This table contains calculated values of formation energy, mean nearest-neighbour distance, density and density of states near the Fermi level for 7 crystals that contain selenium. The calculations used PBEsol and were carried out in Quantum ESPRESSO.

\begin{tabular}{lrrrr}
\hline
crystal & formation energy (eV/atom) & mean nearest-neighbour distance (Å) & density (g/cm³) & DOS within 0.2 eV of the Fermi level (states/eV per atom) \\
\hline
TeSe (P4/mmm) & 0.067 & 2.9120 & 6.5 & 0.6 \\
Pd4Se (P-42\_1c) & -0.169 & 2.4548 & 10.9 & 0.5 \\
Cd3Te2Se (P-3m1) & -0.311 & 2.9166 & 7.3 & 0.4 \\
Li2NbSe2 (P-4m2) & -0.568 & 2.5464 & 4.3 & 1.1 \\
Ba2NiMoSe6 (Fm-3m) & -0.831 & 2.6307 & 6.3 & 0.9 \\
BaTiSe3 (P4mm) & -1.456 & 2.6520 & 5.6 & 0.3 \\
Cs2SeBrF6 (Fm-3m) & -1.972 & 2.3085 & 4.0 & 0.4 \\
\hline
\end{tabular}

Formation energy ranges from −1.972 eV/atom for Cs2SeBrF6 to 0.067 eV/atom for TeSe. On the whole, formation energy follows density. Entries with a higher density mostly show a higher formation energy. Pd4Se and TeSe deviate from this tendency. Pd4Se has the higher density of the two (10.9 g/cm³ against 6.5 g/cm³), yet its formation energy is lower than that of TeSe (−0.169 eV/atom against 0.067 eV/atom).